The density and volume per atom of 15 crystals that contain strontium appear in the table that follows. They come from calculations with PET-MAD-S 1.6, carried out in UPET.

```
crystal              density (g/cm³)  volume per atom (Å³)
Sr2Si (Pnma)                     3.4                33.349
Sr2Pd4SbAs2P (P4mm)              7.4                20.279
SrZrPI (R3m)                     5.1                27.311
SrSnS3 (R3m)                     4.1                24.234
BaSrMg4P4 (P-3m1)                3.1                24.156
SrC2 (I4/mmm)                    3.2                19.119
Sr2Ti2Se3O3 (Cmmm)               5.0                18.358
Sr4H3F5 (P-43m)                  3.8                16.170
Sr6SnPbO2 (P4/mmm)               5.3                27.496
SrSe (rock salt)                 4.5                30.812
SrLa (Cmmm)                      4.4                42.574
SrSnPb2 (P4/mmm)                 8.4                30.662
SrCaBr4 (R-3m)                   3.9                31.932
BaSrTi2O6 (Pmm2)                 5.6                12.466
SrSnO2 (R3m)                     5.3                18.563
```

The density is highest for SrSnPb2 (8.4 g/cm³) and lowest for BaSrMg4P4 (3.1 g/cm³). The volume per atom does not follow the density in any obvious way here. Dividing the mean atomic mass, in u, by the volume per atom, in Å³, and multiplying by 1.6605 gives the density in g/cm³.